This table collects the change in volume per atom, substitution energy and distance to the site's neighbours of 13 oxygen-doped crystals that contain nitrogen. Each value was calculated in SevenNet with SevenNet-l3i5+D3(BJ).

| crystal | crystal structure | defect | change in volume (%) | substitution energy (eV) | mean distance to neighbours (Å) |
|---|---|---|---|---|---|
| Y2Sc3N5 | C2/m | O-doped, cell of 30 atoms | −0.07 | −3.20 | 2.3638 |
| Si3N4 | P31c | O-doped, cell of 28 atoms | 0.44 | −0.98 | 1.7862 |
| LaBN2 | P-1 | O-doped, cell of 24 atoms | −0.37 | −2.90 | 1.4156 |
| YSc4GaN6 | P2/m | O-doped, cell of 24 atoms | 0.16 | −2.95 | 2.2771 |
| Ge5SnN8 | R-3m | O-doped, cell of 28 atoms | 2.09 | −1.66 | 2.1119 |
| B3PN2 | R32 | O-doped, cell of 36 atoms | 0.21 | −0.61 | 1.4816 |
| Si3Ge3N8 | R3 | O-doped, cell of 28 atoms | 1.08 | −0.48 | 1.8957 |
| InAlN2 | P3m1 | O-doped, cell of 48 atoms | 0.06 | −3.58 | 2.2719 |
| GaN | zinc blende | O-doped, cell of 32 atoms | 0.37 | −1.51 | 2.0386 |
| ZnGeN2 | P3m1 | O-doped, cell of 36 atoms | 0.70 | −2.95 | 2.0253 |
| Ge3N4 | P31c | O-doped, cell of 28 atoms | 1.57 | −1.33 | 1.9403 |
| GaAl3N4 | Pm-3m | O-doped, cell of 32 atoms | 1.04 | −1.19 | 2.1015 |
| AlN | wurtzite | O-doped, +2.4% biaxial strain in the (0001) plane, cell of 48 atoms | 0.56 | −1.60 | 1.9839 |

- With 2.3638 Å, the distance to the site's neighbours of O-doped Y2Sc3N5 is the largest in the table. That of O-doped LaBN2, 1.4156 Å, is the smallest.
- The table shows a tendency for the distance to the site's neighbours to be smaller in crystals whose substitution energy is higher.
- One counterexample is O-doped GaAl3N4, whose substitution energy of −1.19 eV is higher than that of O-doped LaBN2 (−2.90 eV). Its distance to the site's neighbours of 2.1015 Å is nevertheless larger than the 1.4156 Å found for O-doped LaBN2.
- O-doped LaBN2 and O-doped YSc4GaN6 differ little in substitution energy (−2.90 eV and −2.95 eV) but markedly in distance to the site's neighbours (1.4156 Å and 2.2771 Å).

All defects are treated as neutral, with energies given for atoms exchanged with the pure elements.